Calculated volume per atom, density and formation energy of crystals that contain mercury

The following table contains calculated volume per atom, density and formation energy for 9 crystals that contain mercury. All calculations used PBEsol and were run in VASP.

```
crystal     structure  volume per atom (Å³)  density (g/cm³)  formation energy (eV/atom)
HgPbAsBr          R3m                35.396             6.60                       -0.15
Mg2In2HgBi         Pm                24.410             7.80                       -0.11
Hg4Te3S         P-43m                32.199             7.85                       -0.13
CdHg5S6          P31m                25.416             7.12                       -0.25
HgGeSe2        Pmn2_1                23.516             7.61                       -0.14
ZnHg4Se5          R3m                27.646             7.58                       -0.27
CdHgS2            R3m                25.161             6.22                       -0.40
CdHg2Te3           C2                30.088             8.25                       -0.17
CsRbMnHgF6     P4/nmm                19.362             5.04                       -2.37
```

The formation energy and the density are positively correlated in this set, in that a higher formation energy usually goes together with a higher density. A comparison of HgPbAsBr and ZnHg4Se5 runs against this tendency. HgPbAsBr has the higher formation energy of the two (-0.15 eV/atom against -0.27 eV/atom), while its density (6.60 g/cm³) is lower than that of ZnHg4Se5 (7.58 g/cm³).